## Tabulated change in volume per atom, substitution energy and density of states near the Fermi level for point defects in crystals that contain tantalum

Calculated values of the change in volume per atom, substitution energy and density of states near the Fermi level are given below for 9 point defects in crystals that contain tantalum. They were obtained with rVV10, using the unnamed code.

```
crystal	crystal structure	defect	change in volume (%)	substitution energy (eV)	DOS within 0.4 eV of the Fermi level (states/eV per atom)
Ta2Sn3Se10	C2/m	Bi-doped, cell of 30 atoms	1.48	0.5	0.34
TaSn2Se4S2	P3m1	N-doped, cell of 36 atoms	-0.52	0.7	0.31
TaMo4Se10	P1	V-doped, cell of 30 atoms	-0.19	-0.1	0.39
TaS2	R-3m	In-doped, cell of 24 atoms	3.04	2.6	0.44
TaSe2	P-6m2	V-doped, cell of 36 atoms	-0.24	0.3	0.63
Hf3TaTeSe7	P3m1	Sb-doped, cell of 48 atoms	2.09	1.1	0.21
TaWO4	P-6m2	V-doped, cell of 24 atoms	-1.80	0.0	0.19
TaMnTe2Se2	P-6m2	Ni-doped, cell of 24 atoms	-0.71	-0.1	0.58
Hf2TiTaSe8	C2/m	Sb-doped, cell of 36 atoms	0.78	1.7	0.38
```

Crystals with a higher substitution energy tend to have a larger change in volume per atom as well. Comparison of N-doped TaSn2Se4S2 with V-doped TaMo4Se10 shows a departure from this pattern. The substitution energy of N-doped TaSn2Se4S2 is higher (0.7 eV compared with -0.1 eV), whereas its change in volume per atom is smaller (-0.52 % compared with -0.19 %).

The defect energies refer to neutral defects, with atoms exchanged with the pure elements.